Each of the 15 crystals of space group R-3m below appears with its elastic constant C11 and formation energy. The values come from calculations with PET-OMat-S in UPET.

```
crystal     C11 (GPa)  formation energy (eV/atom)
CeY                68                        0.09
Sn8Te4SeS3         75                       -0.35
Cd4SnSe5           89                       -0.47
Pt4GeTe5          135                       -0.16
NbVSi2            226                       -0.12
Fe4Ni3            240                        0.02
Al4Ni2AgRu        253                       -0.48
MnAl2Pt4Ir        256                       -0.52
Zr2PN             297                       -1.48
CrCo3             310                        0.10
FeCoNi2           310                        0.00
Al4NiRhRu2        336                       -0.80
Ni4PdPt           345                        0.30
InAlN2            374                       -0.37
SiC               495                        0.04
```

Ni4PdPt has the highest formation energy in the table, 0.30 eV/atom, and Zr2PN the lowest, -1.48 eV/atom. In this set, the formation energy does not follow the elastic constant C11 in any recognizable way. Calculations of this kind do not show whether all of these crystals can be made, and some of them exist only on paper.